### Computed transverse speed of sound, elastic constant C12 and Young's modulus of crystals of two elements

This memo covers 11 crystals of two elements. For each one the table gives transverse speed of sound, elastic constant C12 and Young's modulus, as calculated with MEAM in LAMMPS 22 Jul 2025.

```
crystal  structure  transverse speed of sound (km/s)  C12 (GPa)  Young's modulus (GPa)
CoCu2     fluorite                             2.585         75                    128
Ti7V         P-6m2                             3.002         93                    113
Al3Co        P-6m2                             3.071        109                    100
CoCu        P4/nmm                             2.619        116                    160
CoNi2    CdI2 type                             3.228        140                    242
CoCu       WC type                             2.695        152                    172
NiPd5        P-3m1                             2.166        159                    148
NiPd         P-3m1                             2.496        160                    175
Co7Pt        Fm-3m                             2.874        169                    228
AlN      rock salt                             7.350        175                    512
Fe4Co3          R3                             2.732        179                    168
```

Of all the crystals listed, Fe4Co3 has the highest elastic constant C12 (179 GPa) and CoCu2 the lowest (75 GPa). Sorting by Young's modulus mostly sorts by elastic constant C12 as well: crystals with a higher Young's modulus generally show a higher elastic constant C12. The trend breaks for CoNi2 and Fe4Co3. With 242 GPa against 168 GPa, the Young's modulus of CoNi2 is higher, while its elastic constant C12 of 140 GPa is lower than the 179 GPa of Fe4Co3. For elastic constant C12, the mean is 114 GPa across the 3 crystals that contain copper and 148 GPa across the others.